Fermi velocity and density of states near the Fermi level for a set of crystals of space group R-3m

The table lists 8 crystals of space group R-3m together with their Fermi velocity and density of states near the Fermi level, calculated with r2SCAN in VASP 6.6.1. All calculations use structures relaxed beforehand with PBE. No calculation enters the mean atomic mass, which is given by the formula of each crystal.

| crystal | mean Fermi velocity (×10⁵ m/s) | DOS within 0.2 eV of the Fermi level (states/eV per atom) | mean atomic mass (u) |
|---|---|---|---|
| TiMoC2 | 5.378 | 0.32 | 42.0 |
| In2PCl | 5.353 | 0.35 | 74.0 |
| GaInP2 | 6.734 | 0.52 | 61.6 |
| LiTiS2 | 2.940 | 0.34 | 29.7 |
| GaInSb2 | 8.820 | 0.58 | 107.0 |
| GaInBi2 | 9.425 | 0.59 | 150.6 |
| Cd2AsI | 5.468 | 0.21 | 106.7 |
| GaInAs2 | 7.437 | 0.56 | 83.6 |

Of all crystals listed, GaInBi2 has the highest Fermi velocity (9.425 ×10⁵ m/s) and LiTiS2 the lowest (2.940 ×10⁵ m/s). The Fermi velocity and the mean atomic mass tend to rise together across the table. The tendency does not hold for TiMoC2 and In2PCl. With a Fermi velocity of 5.378 ×10⁵ m/s, TiMoC2 exceeds In2PCl (5.353 ×10⁵ m/s), but the mean atomic mass of TiMoC2, 42.0 u, is lower than that of In2PCl, 74.0 u.